Crystals of space group P-3m1 compared by band gaps

For this exercise we calculated the band gaps of 13 crystals of space group P-3m1 with HSE06@PBE, using GPAW, and collected the results in the table. The crystal structures had been relaxed with PBE+D3(BJ) before these calculations. The mean atomic mass is included for comparison. It is taken from the formula and does not depend on the calculations.

| crystal | mean atomic mass (u) | band gap (eV) |
|---|---|---|
| Hf3SnSe8 | 107.2 | 0.988 |
| ZrSeS | 67.4 | 1.278 |
| Hf2SnSe6 | 105.5 | 0.968 |
| MgB2I8 | 96.5 | 1.662 |
| WTeSe | 130.1 | 0.959 |
| Zr3HfS8 | 59.1 | 1.587 |
| ZnAl2SiO6 | 24.3 | 2.587 |
| Zr2SeS3 | 59.6 | 1.265 |
| ZrSnO4 | 45.7 | 3.609 |
| ZrHfS4 | 66.3 | 1.656 |
| Mg4H2O5 | 16.3 | 6.236 |
| ZrMo2O8 | 37.4 | 4.911 |
| ZnCd2I6 | 116.8 | 2.564 |

In most cases, the crystal with the higher mean atomic mass has the smaller band gap. ZnCd2I6 and Zr2SeS3 go against this. The mean atomic mass is higher for ZnCd2I6 (116.8 u) than for Zr2SeS3 (59.6 u), whereas the band gap of ZnCd2I6, 2.564 eV, is larger than that of Zr2SeS3, 1.265 eV. The band gap is largest for Mg4H2O5, at 6.236 eV, and smallest for WTeSe, at 0.959 eV.